This table holds calculated density of states near the Fermi level, formation energy and mean nearest-neighbour distance for 6 crystals of space group Pm-3m that contain carbon. The calculations used rSCAN and were run in VASP. The mean atomic mass column is derived from the formulas, not from the calculations.

```
crystal  DOS within 0.2 eV of the Fermi level (states/eV per atom)  formation energy (eV/atom)  mean nearest-neighbour distance (Å)  mean atomic mass (u)
Ti3TlC                                                        0.76                       -0.55                                2.295                    72
Ti3InC                                                        0.64                       -0.67                                2.290                    54
Ti3AlC                                                        0.57                       -0.69                                2.255                    37
Hf3AlC                                                        0.47                       -0.59                                2.402                   115
Ti3AuC                                                        0.44                       -0.74                                2.253                    71
Sc3AlC                                                        0.13                       -0.73                                2.438                    35
```

In this set, Ti3TlC has the highest density of states near the Fermi level and Sc3AlC the lowest density of states near the Fermi level, with values of 0.76 states/eV per atom and 0.13 states/eV per atom. The density of states near the Fermi level and the formation energy tend to move together in this set: crystals with a higher density of states near the Fermi level usually have a higher formation energy. Against this trend, Ti3InC has a formation energy of -0.67 eV/atom, which is lower than the -0.59 eV/atom of Hf3AlC, although its density of states near the Fermi level of 0.64 states/eV per atom is higher than the 0.47 states/eV per atom of Hf3AlC.